## Electron affinity and minimum direct gap for a set of films with (001) faces

The table below lists the electron affinity and minimum direct gap of 8 films with (001) faces, calculated with HSE06@PBE in GPAW. All calculations start from geometries relaxed with PBE.

| crystal | crystal structure | film | electron affinity (eV) | minimum direct gap (eV) |
|---|---|---|---|---|
| Al2O3(001) | C2/m | 5.5 Å | 3.2 | 4.740 |
| ZnAs(001) | Pbca | 3.8 Å | 3.5 | 1.984 |
| AgP2(001) | P2_1/c | 18.1 Å | 4.9 | 0.865 |
| SiGe(001) | Pmma | 11.2 Å, H-capped | 3.4 | 1.776 |
| Ba2PbO4(001) | I4/mmm | 6.7 Å | 2.3 | 2.999 |
| BiSeCl(001) | Pnma | 7.8 Å | 4.0 | 2.552 |
| SrTe2(001) | Pa-3 | 15.9 Å | 3.2 | 2.342 |
| Si(001) | diamond | 5.5 Å, H-capped | 3.1 | 2.748 |

In most cases, a crystal with a larger electron affinity has a smaller minimum direct gap. BiSeCl(001) and SiGe(001) run against this tendency. BiSeCl(001) has the larger electron affinity of the two (4.0 eV against 3.4 eV), yet its minimum direct gap is larger (2.552 eV against 1.776 eV). The largest electron affinity in the table belongs to AgP2(001), at 4.9 eV. The smallest belongs to Ba2PbO4(001), at 2.3 eV.